**Films with (11-20) faces, calculated work function, density of states near the Fermi level and surface energy**

For 8 films with (11-20) faces, the work function, density of states near the Fermi level and surface energy were calculated with PBE using Quantum ESPRESSO. The results are given below.

| crystal | crystal structure | film | work function (eV) | DOS within 0.2 eV of the Fermi level (states/eV per atom) | surface energy (J/m²) |
|---|---|---|---|---|---|
| Al5Ni2(11-20) | R-3m | 7.1 Å | 4.261 | 0.5 | 1.29 |
| WMoN2(11-20) | P3m1 | 8.8 Å | 4.164 | 0.6 | 1.19 |
| AgSnSe2(11-20) | R-3m | 4.1 Å | 5.058 | 0.6 | 0.27 |
| Nb4PC2S(11-20) | P-6m2 | 6.6 Å | 4.098 | 0.7 | 2.16 |
| Nb2CO(11-20) | P-6m2 | 4.5 Å | 3.675 | 0.9 | 2.48 |
| FePd(11-20) | R-3m | 8.2 Å | 4.454 | 0.9 | 1.66 |
| NbVC(11-20) | P3m1 | 6.1 Å | 3.400 | 1.0 | 3.10 |
| Pt(11-20) | hcp | 8.3 Å | 5.301 | 2.1 | 1.84 |

- Pt(11-20) shows the highest density of states near the Fermi level, 2.1 states/eV per atom, while Al5Ni2(11-20) shows the lowest density of states near the Fermi level, 0.5 states/eV per atom.
- In most cases, a higher surface energy goes with a higher density of states near the Fermi level.
- The tendency does not hold for Nb2CO(11-20) and Pt(11-20). The surface energy of Nb2CO(11-20) is higher, 2.48 J/m² against 1.84 J/m², but its density of states near the Fermi level, 0.9 states/eV per atom, is lower than that of Pt(11-20), 2.1 states/eV per atom.